### Calculated Debye temperature and bulk modulus for crystals of space group P6_3/mmc

This file covers 15 crystals of space group P6_3/mmc. Their Debye temperature and bulk modulus are results of calculations with PBEsol in the unnamed plane-wave code, not measured values.

| crystal | elastic Debye temperature (K) | bulk modulus (GPa) |
|---|---|---|
| BaAgBi | 184.6 | 39.6 |
| Ni3Pd | 388.8 | 217.3 |
| LiLaSi | 367.4 | 58.5 |
| Zr2TlC | 377.6 | 128.3 |
| Mg3ZnAg2 | 269.7 | 53.0 |
| ScTlS2 | 275.9 | 57.1 |
| Rb3W2Cl9 | 148.1 | 14.0 |
| BaAgAs | 245.3 | 52.4 |
| Nb2PbC | 364.2 | 161.5 |
| CaCd2 | 251.9 | 48.4 |
| Hf2AlN | 433.3 | 164.0 |
| RbGaTe2 | 149.5 | 31.9 |
| ThAl3 | 320.3 | 90.6 |
| Nb3Al3C5 | 766.7 | 233.1 |
| Ta2Al3C4 | 643.2 | 225.0 |

- Values of the Debye temperature lie between 148.1 K, for Rb3W2Cl9, and 766.7 K, for Nb3Al3C5.
- A higher Debye temperature goes, for most of the crystals, with a higher bulk modulus.
- One case that departs from this is LiLaSi, whose Debye temperature of 367.4 K exceeds the 364.2 K of Nb2PbC, while its bulk modulus of 58.5 GPa is lower than the 161.5 GPa of Nb2PbC.